The surface energy, mean nearest-neighbour distance, density of states near the Fermi level and maximum atomic spin moment of films with (11-20) faces

The table below gives the surface energy, mean nearest-neighbour distance, density of states near the Fermi level and maximum atomic spin moment of 7 films with (11-20) faces. All values come from LDA calculations carried out in VASP.

| crystal | crystal structure | film | surface energy (J/m²) | mean nearest-neighbour distance (Å) | DOS within 0.2 eV of the Fermi level (states/eV per atom) | max. spin moment of an atom (μB) |
|---|---|---|---|---|---|---|
| NaSmS2(11-20) | R-3m | 4.0 Å | 0.8 | 2.61 | 2.6 | 5.202 |
| NiPt(11-20) | R-3m | 6.7 Å | 2.6 | 2.48 | 1.8 | 0.767 |
| CoIr(11-20) | R-3m | 5.2 Å | 3.3 | 2.43 | 1.5 | 1.478 |
| CoAg(11-20) | WC type | 6.6 Å | 1.4 | 2.40 | 1.1 | 1.666 |
| MnSiSb2(11-20) | P3m1 | 4.0 Å | 0.6 | 2.63 | 0.6 | 3.353 |
| NaFeO2(11-20) | R-3m | 5.7 Å | 1.5 | 1.95 | 0.5 | 2.600 |
| CrCuSe2(11-20) | R3m | 3.6 Å | 0.6 | 2.33 | 0.4 | 2.826 |

The maximum atomic spin moment spans a range from 0.767 μB for NiPt(11-20) to 5.202 μB for NaSmS2(11-20). The maximum atomic spin moment and the surface energy largely run against each other: where the maximum atomic spin moment is larger, the surface energy is usually lower. One exception concerns NaSmS2(11-20) and CrCuSe2(11-20): NaSmS2(11-20) has the larger maximum atomic spin moment, 5.202 μB compared with 2.826 μB, but its surface energy, 0.8 J/m², is higher than the 0.6 J/m² of CrCuSe2(11-20).